**Shear modulus, volume per atom and bulk modulus of crystals that contain arsenic, calculated values**

I calculated the shear modulus, volume per atom and bulk modulus of 13 crystals that contain arsenic with PBEsol in VASP. The results are in the table.

```
crystal      structure  shear modulus (GPa)  volume per atom (Å³)  bulk modulus (GPa)
Li4Mg4As3P       P-43m                38.76                  19.0               50.77
Al4Bi2SbAs       P-4m2                27.32                  28.8               51.83
MgSiSbAs    I2_12_12_1                22.34                  26.5               52.65
Mg2SiGeAs4         I-4                25.94                  24.0               59.68
In2SbAs         P4/nmm                16.93                  25.1               62.43
AlGaInAs3         Imm2                35.07                  24.5               65.20
Al4SbAs3          Pmm2                36.12                  24.4               66.49
Al3BSb2As2        Amm2                37.50                  23.2               67.48
CaAuAs        P6_3/mmc                33.43                  21.8               69.49
Al3Ga2BAs6        P31m                45.73                  21.1               77.90
AlGa2As2N        I-4m2                46.17                  18.4               90.60
Sc2AsP          P4/mmm                61.33                  19.0               98.12
Nb2AsC        P6_3/mmc               132.54                  14.0              223.27
```

Nb2AsC has the highest bulk modulus in the table (223.27 GPa). The lowest bulk modulus belongs to Li4Mg4As3P (50.77 GPa). In most cases, the crystal with the higher bulk modulus also has the higher shear modulus. In2SbAs and Li4Mg4As3P go against this. The bulk modulus of In2SbAs is higher (62.43 GPa against 50.77 GPa), but its shear modulus is lower (16.93 GPa against 38.76 GPa).